Computed band gap, surface energy and mean nearest-neighbour distance, films with (0001) faces

This table holds the band gap, surface energy and mean nearest-neighbour distance of 10 films with (0001) faces, calculated with r2SCAN in VASP.

| crystal | crystal structure | film | band gap (eV) | surface energy (J/m²) | mean nearest-neighbour distance (Å) |
|---|---|---|---|---|---|
| BaPb3(0001) | R-3m | 5.7 Å | 0.000 | 0.3 | 3.3312 |
| Al(0001) | P6_3/mmc | 16.5 Å | 0.000 | 0.9 | 2.8081 |
| Ru(0001) | hcp | 12.9 Å | 0.000 | 2.8 | 2.5908 |
| Ga(0001) | R-3m | 6.1 Å | 0.000 | 0.6 | 2.5054 |
| La2O3(0001) | P-3m1 | 12.1 Å | 4.465 | 0.8 | 2.4288 |
| Y2O3(0001) | P-3m1 | 5.8 Å | 4.505 | 0.9 | 2.2780 |
| Zr3C2(0001) | R-3c | 10.7 Å | 0.000 | 1.2 | 2.2621 |
| In2O3(0001) | R-3c | 9.7 Å | 1.919 | 1.4 | 2.0812 |
| MgSiO3(0001) | R-3 | 9.1 Å | 4.558 | 1.3 | 1.8039 |
| GeO2(0001) | P3_221 | 5.7 Å | 2.656 | 1.9 | 1.6948 |

Similar mean nearest-neighbour distance does not mean similar band gap here: Y2O3(0001) (2.2780 Å, 4.505 eV) and Zr3C2(0001) (2.2621 Å, 0.000 eV). On the whole, the band gap is smaller where the mean nearest-neighbour distance is larger. One pair that does not fit is La2O3(0001) (mean nearest-neighbour distance 2.4288 Å, band gap 4.465 eV) and Zr3C2(0001) (mean nearest-neighbour distance 2.2621 Å, band gap 0.000 eV). The mean nearest-neighbour distance of La2O3(0001) is larger, and still its band gap is larger. I see the same break in the pattern for Y2O3(0001) compared with In2O3(0001). Y2O3(0001) has a larger mean nearest-neighbour distance, 2.2780 Å to 2.0812 Å, while its band gap (4.505 eV) is larger than that of In2O3(0001) (1.919 eV).